**Table: distance to the site's neighbours and substitution energy for aluminium-doped crystals**

For 8 aluminium-doped crystals I calculated the distance to the site's neighbours and substitution energy with MACE-MPA-0, using MACE, and the following table sets out the results.

\begin{tabular}{lrrrr}
\hline
crystal & crystal structure & defect & mean distance to neighbours (Å) & substitution energy (eV) \\
\hline
Y2Si2O7 & C2/m & Al-doped, cell of 33 atoms & 1.76 & 1.33 \\
VB2 & P6/mmm & Al-doped, cell of 24 atoms & 1.91 & 3.58 \\
Mg3ZnO4 & Pm-3m & Al-doped, cell of 32 atoms & 1.97 & -1.61 \\
ZnS & wurtzite & Al-doped, cell of 36 atoms & 2.29 & -0.55 \\
ScNi2 & cubic Laves & Al-doped, cell of 24 atoms & 2.43 & -0.33 \\
SiGe & Pm & Al-doped, cell of 32 atoms & 2.46 & 0.28 \\
GaAs & wurtzite & Al-doped, cell of 48 atoms & 2.48 & -0.29 \\
In2Ni3S2 & R-3m & Al-doped, cell of 28 atoms & 2.61 & -0.07 \\
\hline
\end{tabular}

In this set, the distance to the site's neighbours and the substitution energy appear to vary independently of each other. Of the crystals in the table, Al-doped In2Ni3S2 has the largest distance to the site's neighbours (2.61 Å) and Al-doped Y2Si2O7 the smallest (1.76 Å).

The defect energies refer to neutral defects, with atoms taken from or given to the pure elements.